The table lists the calculated band gap, effective electron mass and net spin moment per atom of 9 crystals that contain oxygen. All values were obtained with r2SCAN+rVV10 in the unnamed plane-wave code.

```
crystal       structure  band gap (eV)  electron mass (mₑ)  net moment per atom (μB)
NaMnPO4            Pnma            2.9                 0.5                      0.71
NiIClO8              R3            2.0                 0.8                      0.18
Ca3MnO4          P4/mmm            1.5                 0.8                      0.62
MnCrAl2Cl4O4       Fmm2            0.5                 1.0                      0.58
SrMnTeO6           P312            2.3                 1.0                      0.33
CuPb2TeO6          I4/m            1.0                 1.4                      0.10
La2MnCdO6           R-3            2.6                 1.5                      0.30
CrClO              Pmmn            1.6                 1.6                      1.00
MgMnW2O8            P-1            1.6                 2.1                      0.42
```

The net spin moment per atom and the effective electron mass appear unrelated in these data. The net spin moment per atom ranges from 0.10 μB for CuPb2TeO6 to 1.00 μB for CrClO.